**Computed mean nearest-neighbour distance and work function for films with (100) faces that contain silicon**

For 12 films with (100) faces that contain silicon, the mean nearest-neighbour distance and work function were calculated with PBE in CP2K 2026.2 and are given below.

```
crystal          crystal structure                     film  mean nearest-neighbour distance (Å)  work function (eV)
HfTi2Si3(100)                    –  11 Å, Hf at the surface                                2.680               3.640
Ti2TaSi3(100)                    –  11 Å, Ta at the surface                                2.645               4.071
WMoSi2Ge2(100)                   –   8 Å, Ge at the surface                                2.627               4.582
WSiGe(100)                    I4mm                    8.1 Å                                2.599               4.774
ZrSiS(100)                  P4/nmm                   12.4 Å                                2.575               4.587
TiTaSiGe(100)               Pmn2_1                    5.2 Å                                2.535               4.361
TiPdSi2(100)                Pmn2_1                    9.8 Å                                2.515               4.427
Zr2TiWSi4(100)                   –    7 Å, W at the surface                                2.504               4.096
TiNbNi2Si4(100)                  –   8 Å, Nb at the surface                                2.402               4.486
HfNi2Si2(100)               I4/mmm                    7.4 Å                                2.358               4.753
HfCo2Si2(100)               I4/mmm                    7.4 Å                                2.338               4.588
Ti3VSi2(100)                     –   10 Å, V at the surface                                2.333               3.678
```

The largest work function belongs to WSiGe(100) and the smallest work function to HfTi2Si3(100). There is no clear relation between work function and mean nearest-neighbour distance in this table. The mean work function is 4.108 eV for the 7 crystals that contain titanium and 4.657 eV for all others.